### Computed elastic constant C11, transverse speed of sound and lattice parameter a for a set of crystals of the Cu3Au type

For 15 crystals of the Cu3Au type, the elastic constant C11, transverse speed of sound and lattice parameter a were calculated with CHGNet 0.3.0, using the chgnet package. The table collects the results. Mean atomic masses are given by the formula of each crystal and are not results of the calculations.

```
crystal  C11 (GPa)  transverse speed of sound (km/s)  a (Å)  mean atomic mass (u)
GaNi3        200.3                              1.97  3.574                  61.5
Cu3Pd        161.4                              1.77  3.713                  74.3
Ni3Sb        236.9                              1.99  3.725                  74.5
Fe3Sn        132.2                              1.88  3.820                  71.6
Ru3Mo        285.8                              1.74  3.861                  99.8
NbRu3        240.6                              1.26  3.916                  99.0
AlPt3        235.2                              1.31  3.925                 153.1
GaPt3        232.6                              0.90  3.946                 163.7
InPt3        198.0                              1.06  4.051                 175.0
ZnAg3        102.0                              1.27  4.098                  97.2
Ag3Au        100.3                              1.21  4.160                 130.1
MgAg3         67.4                              1.31  4.170                  87.0
Cd3Pd         95.3                              1.08  4.256                 110.9
Mg3Cd         41.4                              1.44  4.451                  46.3
LuIn3         62.5                              0.79  4.608                 129.9
```

Ni3Sb has the highest transverse speed of sound in the table, 1.99 km/s, and LuIn3 has the lowest, at 0.79 km/s. There is a tendency for the mean atomic mass to be lower in crystals whose transverse speed of sound is higher. Ni3Sb and Mg3Cd go against the tendency. With 1.99 km/s against 1.44 km/s, the transverse speed of sound of Ni3Sb is higher, while its mean atomic mass, 74.5 u, is higher than that of Mg3Cd, 46.3 u. Along AlPt3 1.31 km/s, GaPt3 0.90 km/s, InPt3 1.06 km/s, where a single element moves down its group, the transverse speed of sound follows no monotonic course. Nearly the same transverse speed of sound does not mean the same mean atomic mass, as InPt3 (1.06 km/s, 175.0 u) and Cd3Pd (1.08 km/s, 110.9 u) show.